### A table of distance to the site's neighbours and maximum gap near the Fermi level for point defects in crystals that contain selenium

Here we look at 13 point defects in crystals that contain selenium. For each one, the distance to the site's neighbours and maximum gap near the Fermi level were calculated with PBEsol, using GPAW 26.7.0.

| crystal | crystal structure | defect | mean distance to neighbours (Å) | max. gap near the Fermi level (eV) |
|---|---|---|---|---|
| MnSe | R-3m | P-doped, cell of 28 atoms | 2.382 | 0.268 |
| ZnCdSeS | R3m | 25% Br | 2.752 | 0.876 |
| MoSe2 | – | 25% Nb, sheet | 2.559 | 1.464 |
| HfSe2 | – | Pt-doped, sheet, cell of 36 atoms | 2.550 | 0.432 |
| CdSe | zinc blende | Cl-doped, cell of 32 atoms | 2.780 | 0.458 |
| WSeS | – | 8.33% As, sheet | 2.558 | 1.735 |
| Li2HfPbSe4 | Pmm2 | Bi-doped, cell of 32 atoms | 2.792 | 0.503 |
| ZrPtSe2S2 | – | 12.5% Cl, sheet | 2.768 | 0.468 |
| CaSe | rock salt | Pb-doped, cell of 32 atoms | 3.004 | 2.058 |
| Zn6TeSeS4 | P3m1 | Au-doped, cell of 36 atoms | 2.554 | 0.399 |
| MoSeS | – | 8.33% As, sheet | 2.567 | 1.593 |
| Zn2SeS | P3m1 | 5.56% Al | 2.350 | 1.231 |
| Ge2TeSe | – | 25% Br, sheet | 3.007 | 0.417 |

If you compare the distance to the site's neighbours with the maximum gap near the Fermi level, you will not find any clear pattern here. Of the crystals in the table, Pb-doped CaSe has the largest maximum gap near the Fermi level, at 2.058 eV, and P-doped MnSe has the smallest, at 0.268 eV.